The formation energy and volume per atom of 8 crystals of space group P3m1 that contain sulfur were calculated with MACE-MPA-0, using MACE 0.3.16, and are collected in the table. Unlike the other quantities, the mean atomic mass is obtained from the formula rather than from the calculations.

```
crystal	mean atomic mass (u)	formation energy (eV/atom)	volume per atom (Å³)
Ca3SiS	36.08	-0.8247	29.15
Zn2BeSeS2	47.14	-0.7895	19.36
MgZn3TeS3	55.53	-0.8408	23.14
Zn2BeHgS4	58.58	-0.6307	20.22
Mg2Cd2TeS3	62.15	-0.9422	27.03
Cd3HgSe2S2	94.99	-0.5268	28.44
Tl9SbAs2S9	114.26	-0.3258	29.24
Hg6TeSe4S	139.92	-0.1844	31.39
```

In most cases, the mean atomic mass is higher where the formation energy is higher. Zn2BeSeS2 and Mg2Cd2TeS3 depart from this tendency. Zn2BeSeS2 has the higher formation energy (-0.7895 eV/atom against -0.9422 eV/atom), yet its mean atomic mass (47.14 u) is lower than that of Mg2Cd2TeS3 (62.15 u). With -0.1844 eV/atom, Hg6TeSe4S shows the highest formation energy of the crystals listed, whereas Mg2Cd2TeS3 shows the lowest formation energy, -0.9422 eV/atom. Averaged over the 3 crystals that contain mercury, the formation energy is -0.4473 eV/atom. For the remaining crystals, the mean is -0.7446 eV/atom.